Calculated lattice parameter b and shear modulus for crystals of space group Pnma that contain silicon

This section reports calculated lattice parameter b and shear modulus for 16 crystals of space group Pnma that contain silicon. All values come from PET-OMAD-S calculations carried out in UPET 0.3.1.

```
crystal	b (Å)	shear modulus (GPa)
TiSi	3.62	97
ScPdSi	3.97	64
Ca2Si	4.78	23
LuPtSi	4.23	55
LaSi	3.99	32
HfPdSi	3.85	90
TiPdSi	3.75	84
TiNiSi	3.62	104
PtSi	3.61	66
ZrSi	3.77	90
NbPdSi	3.76	80
PtWSi	3.99	77
ZrPdSi	3.87	86
TaPtSi	3.81	69
Sr2Si	5.10	21
ZrMoSi	3.49	106
```

In terms of shear modulus, ZrMoSi (106 GPa) and Sr2Si (21 GPa) mark the two ends of the range. As a rule, though not without exceptions, the crystals with a larger lattice parameter b are those with a lower shear modulus. HfPdSi and PtSi illustrate an exception: the lattice parameter b of HfPdSi (3.85 Å) is larger than that of PtSi (3.61 Å), but the shear modulus of HfPdSi (90 GPa) is higher than that of PtSi (66 GPa). Although the lattice parameter b of TiNiSi (3.62 Å) is close to that of PtSi (3.61 Å), their shear moduli differ markedly: 104 GPa against 66 GPa. If the table is divided according to whether the crystals contain titanium, the 3 that do have a mean shear modulus of 95 GPa and the rest 66 GPa.